Density of states near the Fermi level and change in volume per atom across point defects in crystals that contain nickel

For 10 point defects in crystals that contain nickel, the density of states near the Fermi level and change in volume per atom were calculated with SCAN using VASP, and the results are collected below.

| crystal | crystal structure | defect | DOS within 0.4 eV of the Fermi level (states/eV per atom) | change in volume (%) |
|---|---|---|---|---|
| Co3Ni4Pt | P4/mmm | 25% Cu | 0.85 | 1.4 |
| AlNi | Cmmm | 25% Mn, +1.6% biaxial strain in the (110) plane | 0.33 | 0.1 |
| Nb4NiSi | P4/mcc | Pt-doped, cell of 24 atoms | 0.79 | 1.6 |
| Co2NiPt | P3m1 | 25% Fe | 0.71 | -2.5 |
| Al4Ni3Pt | P4/mmm | 16.7% Ag | 0.35 | 4.3 |
| MnFe2Ni6Pt3 | Pmm2 | 16.7% Li | 0.52 | 0.4 |
| Ni | fcc | Ru-doped, cell of 27 atoms | 1.08 | 1.7 |
| NiRu | R-3m | Pt-doped, cell of 32 atoms | 1.23 | 0.9 |
| Ni3S4 | Fd-3m | 16.7% Ga | 0.53 | 4.3 |
| Ni3S2 | R32 | 25% Cl, −3% biaxial strain in the (0001) plane | 0.60 | 1.7 |

Sorting the crystals by density of states near the Fermi level does not bring any clear order into the change in volume per atom.